Distance to the site's neighbours and change in volume per atom of point defects in crystals that contain germanium

Listed here are 10 point defects in crystals that contain germanium with their distance to the site's neighbours and change in volume per atom. The values come from calculations with PET-OMat-S, run in UPET.

\begin{tabular}{lrrrr}
\hline
crystal & crystal structure & defect & mean distance to neighbours (Å) & change in volume (\%) \\
\hline
Ge2SnN4 & P2\_1/m & Si-doped, cell of 28 atoms & 1.7697 & -1.51 \\
GeSnSb2 & R3m & 6.25\% Se & 2.7752 & 0.45 \\
GeTe & R3m & 25\% Sb & 3.0768 & 4.35 \\
Pd2SiGe & Pmn2\_1 & 12.5\% In & 2.7999 & 1.00 \\
SiGe5C6 & P31m & 6.67\% Al & 2.0078 & 0.25 \\
SiGe2Sn3N8 & Pm & V-doped, cell of 42 atoms & 1.8586 & -0.99 \\
SiGe & P-6m2 & 4.17\% Al, +0.8\% biaxial strain in the (0001) plane & 2.4527 & 0.27 \\
Si5Ge & Imm2 & 4\% As & 2.4481 & 0.35 \\
GeO2 & P3\_121 & 11.1\% Ni & 1.8167 & 0.32 \\
MgGeP2 & I-42d & 10\% Ag & 2.5032 & -0.28 \\
\hline
\end{tabular}

Of the crystals listed, GeTe with 25% Sb has the largest change in volume per atom, 4.35 %, and Si-doped Ge2SnN4 the smallest, -1.51 %. The distance to the site's neighbours and the change in volume per atom mostly rise together in this table. MgGeP2 with 10% Ag runs against this tendency: its distance to the site's neighbours of 2.5032 Å is larger than that of GeO2 with 11.1% Ni (1.8167 Å), yet its change in volume per atom, -0.28 %, is smaller than the 0.32 % of GeO2 with 11.1% Ni.